## Calculated defect formation energy and density of states near the Fermi level of point defects in crystals that contain zirconium

The table lists the defect formation energy and density of states near the Fermi level of 9 point defects in crystals that contain zirconium, calculated with PBEsol in GPAW 26.7.0.

```
crystal      crystal structure                                                                         defect  defect formation energy (eV)  DOS within 0.4 eV of the Fermi level (states/eV per atom)
ZrHf6InN8                Fm-3m                                            Zr-on-Hf antisite, cell of 32 atoms                         -0.17                                                      0.303
ZrHfTiN3                  P3m1  Zr-on-Ti antisite, +1.5% biaxial strain in the (0001) plane, cell of 24 atoms                         -0.15                                                      0.333
ZrTiPTe2                     –                                      Te-on-P antisite, sheet, cell of 35 atoms                          1.30                                                      0.393
ZrTiGe2                   Pmma                                                   Ti vacancy, cell of 31 atoms                          1.86                                                      0.566
ZrFe2              cubic Laves                                                   Fe vacancy, cell of 23 atoms                          2.33                                                      1.022
ZrTiSi4                   F222                     Si vacancy (next to 9 Si, 3 Ti and 2 Zr), cell of 35 atoms                          2.52                                                      0.448
ZrHf3Ti4Si8                 Pm                                     Si vacancy (site 6 of 8), cell of 31 atoms                          2.77                                                      0.473
Ba2ZrNbO6               P4/mmm                                                   Ba vacancy, cell of 29 atoms                          2.99                                                      0.091
ZrTiN2                  P4/mmm                            N vacancy (next to 2 Ti and 4 Zr), cell of 31 atoms                          3.38                                                      0.422
```

Among the listed crystals, density of states near the Fermi level is highest for the Fe vacancy in ZrFe2 (1.022 states/eV per atom) and lowest for the Ba vacancy in Ba2ZrNbO6 (0.091 states/eV per atom). No correlation between density of states near the Fermi level and defect formation energy can be identified from these values.

All defects are neutral, and their energies refer to exchange of atoms with the pure elements.